# Mean nearest-neighbour distances calculated for crystals of space group P4mm

The table lists the mean nearest-neighbour distances of 10 crystals of space group P4mm, as calculated with revTPSS in VASP 6.6.1. Mean atomic masses are obtained from the formulas alone and were not calculated.

| crystal | mean atomic mass (u) | mean nearest-neighbour distance (Å) |
|---|---|---|
| AgSn | 113.29 | 2.9322 |
| TaCo3Ru3W | 105.60 | 2.5751 |
| Co2Cu4PdPt | 84.19 | 2.5107 |
| Al2CoRu | 53.49 | 2.5083 |
| Co2NiCu4Pt | 78.23 | 2.4831 |
| Al2TlAsC | 69.06 | 2.2794 |
| HfPbO3 | 86.74 | 2.1385 |
| K2TaNbO6 | 44.80 | 2.1183 |
| PbTiO3 | 60.61 | 2.0480 |
| WSO6 | 38.99 | 1.6078 |

Where the mean nearest-neighbour distance is larger, the mean atomic mass is, as a rule, higher too. Against this trend, the mean atomic mass of Al2CoRu (53.49 u) is lower than that of HfPbO3 (86.74 u), even though the mean nearest-neighbour distance of Al2CoRu (2.5083 Å) is larger than that of HfPbO3 (2.1385 Å). The mean nearest-neighbour distance of HfPbO3 (2.1385 Å) is nearly the same as that of K2TaNbO6 (2.1183 Å), but the mean atomic mass differs clearly: 86.74 u against 44.80 u.